## Crystals of space group R3m: maximum zone-centre phonon frequency without LO shift and mean nearest-neighbour distance

What follows are the calculated maximum zone-centre phonon frequency without LO shift and mean nearest-neighbour distance of 9 crystals of space group R3m. The method was CHGNet 0.3.0, and the program was the chgnet package.

<table>
<tr><th>crystal</th><th>max. phonon at Γ, no LO shift (cm⁻¹)</th><th>mean nearest-neighbour distance (Å)</th></tr>
<tr><td>MgGaInO4</td><td>564.6</td><td>2.0146</td></tr>
<tr><td>NiBiO3</td><td>486.4</td><td>2.0038</td></tr>
<tr><td>AlInP2</td><td>287.5</td><td>2.4265</td></tr>
<tr><td>Al2SbAs</td><td>264.7</td><td>2.5280</td></tr>
<tr><td>CrAgSe2</td><td>201.2</td><td>2.5534</td></tr>
<tr><td>GaInSb2</td><td>146.9</td><td>2.7375</td></tr>
<tr><td>CdHgTeSe</td><td>129.9</td><td>2.7561</td></tr>
<tr><td>Cd2TeSe</td><td>127.1</td><td>2.7533</td></tr>
<tr><td>Hg2TeSe</td><td>101.7</td><td>2.7763</td></tr>
</table>

Hg2TeSe has the largest mean nearest-neighbour distance in the table. The smallest belongs to NiBiO3. Crystals with a larger mean nearest-neighbour distance tend to have a lower maximum zone-centre phonon frequency without LO shift. Compare MgGaInO4 with NiBiO3. The mean nearest-neighbour distance is 2.0146 Å for MgGaInO4 and 2.0038 Å for NiBiO3. The maximum zone-centre phonon frequency without LO shift is 564.6 cm⁻¹ for MgGaInO4 and 486.4 cm⁻¹ for NiBiO3. So MgGaInO4 has the larger mean nearest-neighbour distance but the higher maximum zone-centre phonon frequency without LO shift.